## Selected crystals that contain selenium and their calculated elastic constant C44, mean nearest-neighbour distance and elastic constant C33

The following table presents the elastic constant C44, mean nearest-neighbour distance and elastic constant C33 of 10 crystals that contain selenium, as calculated with MACE-MPA-0 using MACE 0.3.16.

| crystal | C44 (GPa) | mean nearest-neighbour distance (Å) | C33 (GPa) |
|---|---|---|---|
| AlInCu2Se4 (P-3m1) | 2 | 2.369 | 190 |
| Cu2SeO (P-4m2) | 3 | 2.097 | 148 |
| CdSe (wurtzite) | 11 | 2.696 | 69 |
| CaCu2GeSe4 (I-4) | 11 | 2.493 | 55 |
| Hg4SeS3 (P3m1) | 12 | 2.612 | 78 |
| Mg2Zn2TeSe3 (R3m) | 16 | 2.567 | 89 |
| SrPbSe2 (R-3m) | 33 | 3.136 | 63 |
| Sn7Se5S2 (R-3m) | 33 | 2.985 | 65 |
| Ge4SnSe5 (R-3m) | 48 | 2.853 | 81 |
| Ni2SeS (R-3m) | 53 | 2.385 | 138 |

The values of the elastic constant C33 span the interval between 55 GPa, found for CaCu2GeSe4, and 190 GPa, found for AlInCu2Se4. A larger mean nearest-neighbour distance is, for the most part, accompanied by a lower elastic constant C33. One deviation concerns Ge4SnSe5 and CaCu2GeSe4. The mean nearest-neighbour distance is larger for Ge4SnSe5, at 2.853 Å against 2.493 Å, but the elastic constant C33 of Ge4SnSe5, 81 GPa, is higher than that of CaCu2GeSe4, 55 GPa. Taken as a group, the 3 crystals that contain copper reach a mean elastic constant C33 of 131 GPa. The mean for the rest of the table is 83 GPa.